## Calculated transverse speed of sound, elastic constant C33 and bulk modulus for crystals that contain cadmium

For 10 crystals that contain cadmium, we calculated the transverse speed of sound, elastic constant C33 and bulk modulus with PBEsol, using VASP. The results are collected in the table that follows.

| crystal | transverse speed of sound (km/s) | C33 (GPa) | bulk modulus (GPa) |
|---|---|---|---|
| Cd3SnTe4 (P4/mmm) | 1.834 | 113.7 | 54.2 |
| Be2Cd3TeS4 (I-4m2) | 1.982 | 96.2 | 66.9 |
| CdPbSeS (R3m) | 1.857 | 92.7 | 66.6 |
| Mg3Cd3SeS5 (P3m1) | 2.152 | 89.8 | 57.9 |
| MgCd3Se2S2 (R3m) | 1.866 | 87.8 | 55.2 |
| Cd2HgSe2S (I-4m2) | 1.568 | 65.5 | 55.0 |
| MgCdSe2 (P-4m2) | 1.826 | 59.0 | 49.9 |
| ZnCd3Te4 (P-4m2) | 1.663 | 57.6 | 43.7 |
| Li2CdSnS4 (I-42m) | 2.134 | 45.8 | 40.8 |
| Al2CdTe4 (P-42m) | 1.805 | 43.4 | 33.4 |

Of all the crystals in the table, Cd3SnTe4 has the highest elastic constant C33, at 113.7 GPa, and Al2CdTe4 has the lowest, at 43.4 GPa. As a rule of thumb, the bulk modulus follows the elastic constant C33 here. A crystal whose elastic constant C33 is higher mostly has a bulk modulus that is higher. Compare Cd3SnTe4 and Mg3Cd3SeS5: the elastic constant C33 is higher for Cd3SnTe4 (113.7 GPa, against 89.8 GPa), while the bulk modulus is lower (54.2 GPa, against 57.9 GPa).